# Calculated ionisation energy, band gap and electron affinity for films with (11-20) faces

Below are the ionisation energy, band gap and electron affinity of 14 films with (11-20) faces. The calculations used PBEsol as implemented in VASP.

| crystal | crystal structure | film | ionisation energy (eV) | band gap (eV) | electron affinity (eV) |
|---|---|---|---|---|---|
| La2ZnNiO6(11-20) | R-3 | 8.2 Å | 6.054 | 0.42 | 5.64 |
| Hg5Te2Se2S(11-20) | R3m | 8.8 Å | 5.145 | 0.61 | 4.54 |
| Cd4SbPCl2(11-20) | – | 9 Å, Sb at the surface | 5.039 | 0.74 | 4.30 |
| Li2Ag2BrCl3(11-20) | R3m | 9.5 Å | 6.234 | 2.31 | 3.93 |
| AlInSbP(11-20) | R3m | 4.3 Å | 5.313 | 1.58 | 3.73 |
| MgCd3Te4(11-20) | R3m | 6.9 Å | 5.360 | 1.71 | 3.65 |
| Cd2TeSe(11-20) | R3m | 4.5 Å | 5.549 | 1.93 | 3.62 |
| Zn5SeS4(11-20) | R3m | 5.7 Å | 6.019 | 2.51 | 3.51 |
| SiGe(11-20) | wurtzite | 5.8 Å, H-capped | 5.074 | 2.09 | 2.98 |
| CuAgI2(11-20) | P3m1 | 4.3 Å | 5.071 | 2.13 | 2.94 |
| LiNbO2(11-20) | P6_3/mmc | 7.2 Å | 3.043 | 0.35 | 2.70 |
| LaLuCO(11-20) | R3m | 5.3 Å | 2.631 | 0.15 | 2.48 |
| Y2ScAlN4(11-20) | R3m | 6.5 Å | 3.249 | 1.24 | 2.00 |
| La2SO2(11-20) | P-3m1 | 6.0 Å | 4.035 | 2.27 | 1.77 |

Crystals with a higher ionisation energy mostly have a larger electron affinity as well. Zn5SeS4(11-20) and Cd4SbPCl2(11-20) go against this tendency. Zn5SeS4(11-20) has the higher ionisation energy (6.019 eV against 5.039 eV), yet its electron affinity is smaller: 3.51 eV against 4.30 eV. Similar ionisation energies do not guarantee similar electron affinities: Hg5Te2Se2S(11-20) has 5.145 eV and 4.54 eV, SiGe(11-20) has 5.074 eV and 2.98 eV. Of all entries, La2ZnNiO6(11-20) has the largest electron affinity (5.64 eV) and La2SO2(11-20) the smallest electron affinity (1.77 eV).